Densities for a set of crystals of space group P-3m1

Calculations with PBEsol in VASP were carried out for 17 crystals of space group P-3m1. The table gives the resulting densities. Unlike the other columns, the mean atomic mass is not obtained from the calculations but from the composition.

```
crystal     mean atomic mass (u)  density (g/cm³)
Ta2W                       181.9            17.34
Cu2Pt3                     142.5            16.15
TiAl2Pt3                   114.5            12.83
WMo3N4                      66.0            11.14
Ru2SiGe                     75.7             9.72
FeCo3                       58.2             9.18
Hf2P2S                      90.2             8.51
Al2Cu9Ru                    60.6             8.37
NbPbC2                      81.0             8.19
MgPb2TeSe2                 120.7             7.35
CaBe2As2                    41.6             3.99
Al2O3                       20.4             3.44
Sr2MgH6                     22.8             3.24
Ca2AsF                      43.5             3.14
Li6Br3N                     29.5             3.09
Li6NCl3                     16.2             1.94
LiMg                        15.6             1.22
```

Ta2W shows the highest density, 17.34 g/cm³, whereas LiMg shows the lowest, 1.22 g/cm³. In most cases, a crystal with a higher mean atomic mass also has a higher density. Comparing MgPb2TeSe2 with WMo3N4 gives a counterexample. The mean atomic mass is higher for MgPb2TeSe2 (120.7 u against 66.0 u), while the density is lower (7.35 g/cm³ against 11.14 g/cm³). The lower density of MgPb2TeSe2 despite its heavier atoms is explained by its volume per atom, which is 27.3 Å³, compared with 9.8 Å³ for WMo3N4. The 3 crystals that contain lithium have a mean density of 2.08 g/cm³, the remaining ones a mean of 8.76 g/cm³.